## Density of states near the Fermi level and lattice parameter b of crystals of space group Pm that contain germanium

The following 7 crystals of space group Pm that contain germanium are listed with their density of states near the Fermi level and lattice parameter b, as calculated with PBE in the program GPAW.

\begin{tabular}{lrr}
\hline
crystal & DOS within 0.2 eV of the Fermi level (states/eV per atom) & b (Å) \\
\hline
Si6GeC & 0.1 & 3.66 \\
PtIrSiGe & 0.1 & 3.63 \\
Pt2Ir2Si3Ge & 0.2 & 3.60 \\
CoPtSiGe & 0.2 & 3.53 \\
Ni2Pt2Si3Ge & 0.3 & 3.50 \\
CoNiSiGe & 0.4 & 3.29 \\
Hf2TiSi4Ge & 0.5 & 3.60 \\
\hline
\end{tabular}

Crystals with a larger lattice parameter b tend to have a lower density of states near the Fermi level. Hf2TiSi4Ge and Ni2Pt2Si3Ge go against this tendency. The lattice parameter b of Hf2TiSi4Ge is larger (3.60 Å against 3.50 Å), while its density of states near the Fermi level is higher: 0.5 states/eV per atom against 0.3 states/eV per atom. The 4 crystals that contain platinum have a mean density of states near the Fermi level of 0.2 states/eV per atom, compared with 0.3 states/eV per atom for the others.